A computational survey of estimated Vickers hardness, elastic constant C11 and entropy at 298 K in crystals of four elements

This table lists 9 crystals of four elements together with their estimated Vickers hardness, elastic constant C11 and entropy at 298 K, each computed with PBEsol as implemented in VASP.

```
crystal     structure  estimated Vickers hardness (GPa)  C11 (GPa)  entropy at 298 K (J/(K·mol of atoms))
Al3GaAs3P         R3m                              6.34      139.4                                     27
Al2InAs2N       I-4m2                              5.33      148.3                                     28
Al4SbAs2P       P-42m                              5.64      103.6                                     28
AlGa2SbP2       I-4m2                              6.19      138.2                                     29
Al2InSbP2       I-4m2                              5.25      121.6                                     29
Al2InAs2P       I-4m2                              5.40      128.3                                     29
AlGa2SbAs2      I-4m2                              5.56      120.4                                     33
AlGa2InAs4      I-42m                              5.60       98.9                                     34
In4SbAs2P       P-42m                              3.75       76.1                                     39
```

Of the crystals considered, In4SbAs2P has the highest entropy at 298 K, at 39 J/(K·mol of atoms), whereas Al3GaAs3P has the lowest, at 27 J/(K·mol of atoms). The elastic constant C11 and the entropy at 298 K broadly move in opposite directions: where the former is higher, the latter is usually lower. AlGa2SbP2 and Al4SbAs2P run counter to this tendency. The elastic constant C11 of AlGa2SbP2 (138.2 GPa) exceeds that of Al4SbAs2P (103.6 GPa), whereas the entropy at 298 K of AlGa2SbP2 (29 J/(K·mol of atoms)) is higher than that of Al4SbAs2P (28 J/(K·mol of atoms)).